Crystals that contain tellurium and their calculated formation energy, density, volume per atom and minimum direct gap

The following table summarises the formation energy, density, volume per atom and minimum direct gap of 10 crystals that contain tellurium, each calculated with HSE06 as implemented in the unnamed code.

```
crystal        structure  formation energy (eV/atom)  density (g/cm³)  volume per atom (Å³)  minimum direct gap (eV)
Sc2TeS2             Immm                     −1.9173             3.73                 25.10                    2.195
Ag2GeTeS2           Imm2                     −0.2605             5.20                 25.56                    0.995
Zn2TeSe            P-4m2                     −0.7250             5.39                 25.99                    1.979
Zn2HgTe3              P1                     −0.3535             7.10                 27.85                    0.768
ZnInAsTe             R3m                     −0.4763             5.52                 28.80                    0.906
In2CuAgTe2Se2         C2                     −0.4783             5.76                 29.35                    0.822
In2Ag2TeSe3           C2                     −0.5102             5.66                 29.69                    0.940
AlAgTe2            I-42d                     −0.4990             5.25                 30.82                    2.087
ScCuTe2            I-42d                     −0.8295             4.90                 30.83                    2.064
VAg3Te4            P-43m                     −0.2576             5.36                 34.27                    1.477
```

At the two ends of the range in volume per atom are VAg3Te4, with 34.27 Å³, and Sc2TeS2, with 25.10 Å³. We find no clear connection between the volume per atom and the formation energy for these crystals. Calculations of this kind do not show whether all of these crystals can be made, and some of them exist only on paper.